Crystals that contain gold and their mean nearest-neighbour distance, formation energy, elastic constant C13 and density

The numbers below are calculated, not measured. They give mean nearest-neighbour distance, formation energy, elastic constant C13 and density for 13 crystals that contain gold, from SevenNet-0 runs in SevenNet 0.13.0.

<table>
<tr><th>crystal</th><th>mean nearest-neighbour distance (Å)</th><th>formation energy (eV/atom)</th><th>C13 (GPa)</th><th>density (g/cm³)</th></tr>
<tr><td>Nb2Au3 (I4/mmm)</td><td>2.920</td><td>-0.16</td><td>177.9</td><td>14.401</td></tr>
<tr><td>AlAuPd6 (P4/mmm)</td><td>2.753</td><td>-0.36</td><td>142.1</td><td>11.443</td></tr>
<tr><td>InNiAu (P3m1)</td><td>2.672</td><td>-0.07</td><td>96.1</td><td>12.263</td></tr>
<tr><td>Mn2ZnAu (P4/mmm)</td><td>2.731</td><td>0.00</td><td>87.1</td><td>9.784</td></tr>
<tr><td>ScAuF4 (R-3m)</td><td>2.190</td><td>-2.58</td><td>85.4</td><td>6.285</td></tr>
<tr><td>Ni2AuSn3 (P6_3/mmc)</td><td>2.598</td><td>-0.27</td><td>81.1</td><td>9.610</td></tr>
<tr><td>InAg2Au (P4/mmm)</td><td>2.967</td><td>-0.11</td><td>80.8</td><td>11.566</td></tr>
<tr><td>Au5Pb2O6 (P-31m)</td><td>2.151</td><td>-0.34</td><td>75.4</td><td>11.557</td></tr>
<tr><td>Au2ClO3 (R-3m)</td><td>2.204</td><td>0.02</td><td>66.1</td><td>8.195</td></tr>
<tr><td>Ag2AuSn3 (P6_3/mmc)</td><td>2.878</td><td>-0.08</td><td>61.8</td><td>8.941</td></tr>
<tr><td>Ba2GaAuO4 (P4/mmm)</td><td>2.309</td><td>-1.69</td><td>44.1</td><td>7.333</td></tr>
<tr><td>NaAuCl2 (P4/mmm)</td><td>2.648</td><td>-0.94</td><td>32.2</td><td>5.505</td></tr>
<tr><td>K5AuCS (R3m)</td><td>2.786</td><td>-0.09</td><td>0.1</td><td>2.238</td></tr>
</table>

Nb2Au3 has the highest elastic constant C13, at 177.9 GPa. K5AuCS has the lowest, at 0.1 GPa. If you sort by density, the elastic constant C13 mostly rises along with it. A higher density tends to mean a higher elastic constant C13. InAg2Au and Mn2ZnAu go against this. InAg2Au has the higher density of the two (11.566 g/cm³ against 9.784 g/cm³), but its elastic constant C13 is lower: 80.8 GPa against 87.1 GPa.